Crystals that contain scandium, with calculated formation energy, bulk modulus, density and mean nearest-neighbour distance

Below are 12 crystals that contain scandium. For each, the table gives formation energy, bulk modulus, density and mean nearest-neighbour distance as calculated with MACE-MPA-0+D3(BJ) in MACE 0.3.16.

```
crystal     structure  formation energy (eV/atom)  bulk modulus (GPa)  density (g/cm³)  mean nearest-neighbour distance (Å)
ScAlGa2N4       P-42m                      -1.061              168.94              4.7                                 1.94
ScInN2          Fd-3m                      -0.972              186.27              6.6                                 2.26
ScInCu2O4        P312                      -1.867              130.17              5.4                                 1.92
Sc3Ga2InN6       C2/m                      -1.032              201.27              6.0                                 2.16
Sc7AlN8          Fmm2                      -1.873              171.14              3.7                                 2.07
ScAlInN3       P2_1/m                      -1.052              223.36              5.9                                 2.14
ScAlIn2O6       P-6m2                      -2.600              165.38              5.5                                 2.01
ScSbTe3          P2/m                      -0.651               28.29              6.0                                 2.91
ScAl3O6            Cm                      -3.124              184.46              3.6                                 1.90
ScInO3         Pmn2_1                      -2.610              158.46              6.1                                 2.15
Sc3GaIn2N6       C2/m                      -0.990              196.87              6.3                                 2.21
ScN          P6_3/mmc                      -1.986              177.25              3.7                                 2.14
```

There is no clear link between formation energy and bulk modulus here. The 7 crystals that contain nitrogen have a mean bulk modulus of 189.30 GPa. The others have a mean bulk modulus of 133.35 GPa. ScAlInN3 has the highest bulk modulus in the table, 223.36 GPa. ScSbTe3 has the lowest bulk modulus, 28.29 GPa.